Band gaps of crystals that contain scandium

Below are 16 crystals that contain scandium. Their band gaps were calculated with revTPSS. The program was VASP. Before these calculations, all structures were relaxed with r2SCAN. Unlike the other values, the mean atomic mass is fixed by the formula.

| crystal | structure | mean atomic mass (u) | band gap (eV) |
|---|---|---|---|
| ScZrAl | P3m1 | 54.39 | 0.0 |
| ScTaC2 | Pmmn | 62.48 | 0.0 |
| YSc4N5 | Immm | 33.88 | 0.0 |
| ScTaO4 | P-1 | 48.32 | 3.6 |
| KScHf2O6 | P4/mmm | 53.70 | 1.9 |
| ScNbPb2O6 | Pmm2 | 64.83 | 2.4 |
| LuSc2AlO6 | P-6m2 | 38.79 | 3.7 |
| MgSc2C2 | P-3m1 | 27.65 | 0.0 |
| Sc2Se3 | R-3c | 65.37 | 1.2 |
| Sc3AlC | Pm-3m | 34.77 | 0.0 |
| YSc5N6 | P-3m1 | 33.14 | 0.0 |
| ScIn3N4 | Pm | 55.68 | 0.6 |
| ScAl2InN4 | P3m1 | 33.72 | 1.6 |
| Sc3B5As8 | Pm | 49.27 | 0.0 |
| YSc3Al2N6 | P3m1 | 30.15 | 0.2 |
| MgScGaO4 | R3m | 29.00 | 3.3 |

YSc5N6 and ScAl2InN4 have nearly the same mean atomic mass: 33.14 u and 33.72 u. Their band gaps differ clearly: 0.0 eV and 1.6 eV. There is no clear link between the mean atomic mass and the band gap in this set. The mean band gap is 3.0 eV for the 5 crystals that contain oxygen. It is 0.3 eV for the others.